# Computed minimum direct gap, formation energy, density and mean nearest-neighbour distance across crystals of three elements

The table covers 10 crystals of three elements. Each row gives minimum direct gap, formation energy, density and mean nearest-neighbour distance as calculated with LDA, using SIESTA.

| crystal | minimum direct gap (eV) | formation energy (eV/atom) | density (g/cm³) | mean nearest-neighbour distance (Å) |
|---|---|---|---|---|
| SrCu2S2 (I4/mmm) | 0.90 | -1.11 | 5.5 | 2.50 |
| WTeSe (Pm) | 0.93 | -0.25 | 9.7 | 2.60 |
| ZnPb4Se5 (I4/mmm) | 0.74 | -0.49 | 8.1 | 2.79 |
| LiYO2 (P6_3/mmc) | 3.38 | -3.22 | 3.6 | 1.89 |
| Pb8Se5S3 (P2/m) | 0.17 | -0.63 | 8.2 | 2.99 |
| Mg3H3N (Pm-3m) | 3.46 | -0.71 | 2.0 | 2.09 |
| WSnO5 (I4mm) | 2.01 | -1.90 | 4.9 | 1.85 |
| CaPtO3 (Cmcm) | 1.24 | -2.09 | 8.6 | 2.06 |
| SnPb2O3 (P2_1/m) | 1.83 | -1.40 | 8.7 | 2.25 |
| AlInO3 (R-3c) | 2.25 | -2.68 | 6.5 | 1.93 |

The mean nearest-neighbour distance ranges from 1.85 Å for WSnO5 up to 2.99 Å for Pb8Se5S3. I see a tendency for the formation energy to be higher in crystals whose mean nearest-neighbour distance is larger. Against this tendency, Pb8Se5S3 has a larger mean nearest-neighbour distance than WTeSe (2.99 Å against 2.60 Å) and yet a lower formation energy (-0.63 eV/atom against -0.25 eV/atom). Mg3H3N has a formation energy of -0.71 eV/atom and CaPtO3 one of -2.09 eV/atom, although their mean nearest-neighbour distance is almost the same (2.09 Å and 2.06 Å).

The volumes here come from LDA, which usually underestimates them slightly, so the densities run slightly high.